# Table of Debye temperature, Young's modulus, mean nearest-neighbour distance and Poisson's ratio for crystals that contain arsenic

Values of Debye temperature, Young's modulus, mean nearest-neighbour distance and Poisson's ratio for 6 crystals that contain arsenic are given below. They were computed with SIESTA using PW91.

```
crystal   structure  elastic Debye temperature (K)  Young's modulus (GPa)  mean nearest-neighbour distance (Å)  Poisson's ratio
MgCdAsCl      P-6m2                            226                     42                                 2.68            0.340
KMgAs        P4/nmm                            281                     45                                 3.00            0.221
Ca3GeAs       Pm-3m                            276                     49                                 2.97            0.256
Li3As         Fm-3m                            452                     72                                 2.67            0.173
MgSiAs2       I-42d                            329                     73                                 2.46            0.293
Al4As3P          Cm                            417                    106                                 2.44            0.254
```

Among the crystals listed, mean nearest-neighbour distance is largest for KMgAs and smallest for Al4As3P, with 3.00 Å and 2.44 Å respectively. In most cases, the higher the Young's modulus, the smaller the mean nearest-neighbour distance. The tendency does not hold for KMgAs compared with MgCdAsCl. Although KMgAs has the higher Young's modulus (45 GPa, against 42 GPa for MgCdAsCl), its mean nearest-neighbour distance of 3.00 Å is larger than the 2.68 Å of MgCdAsCl.